# Formation energy and effective hole mass across crystals that contain gallium

Table of formation energy and effective hole mass for 10 crystals that contain gallium. The calculations were done in SIESTA with LDA. For the mean atomic mass, the formula is all we need, so it isn't a result of the calculations.

| crystal | formation energy (eV/atom) | mean atomic mass (u) | hole mass (mₑ) |
|---|---|---|---|
| GaIn3Se3S (P3m1) | -0.5438 | 85.4 | 0.11 |
| AlGa5Sb4As2 (C222) | -0.1769 | 84.4 | 0.06 |
| Ga4TeSe2S (R3m) | -0.5136 | 74.6 | 0.21 |
| Al2Ga2In4Se5S3 (Pm) | -0.6397 | 71.5 | 0.22 |
| Nb3AlGa2N8 (Pm) | -1.1213 | 39.8 | 1.22 |
| GaAlP2 (R3m) | -0.4970 | 39.7 | 0.27 |
| AlGaS3 (R-3) | -1.0931 | 38.6 | 0.59 |
| Ga3P3H2 (R3m) | -0.2546 | 38.0 | 0.29 |
| Sc2AlGa2N5 (R3m) | -1.5634 | 32.6 | 0.67 |
| BeAlGaO4 (P2_1/m) | -2.7785 | 24.2 | 2.56 |

Roughly speaking, mean atomic mass runs against effective hole mass: a larger effective hole mass mostly goes with a lower mean atomic mass. Compare Nb3AlGa2N8 with Ga3P3H2: effective hole mass is 1.22 mₑ and 0.29 mₑ, mean atomic mass is 39.8 u and 38.0 u. So Nb3AlGa2N8 has the larger effective hole mass but the higher mean atomic mass.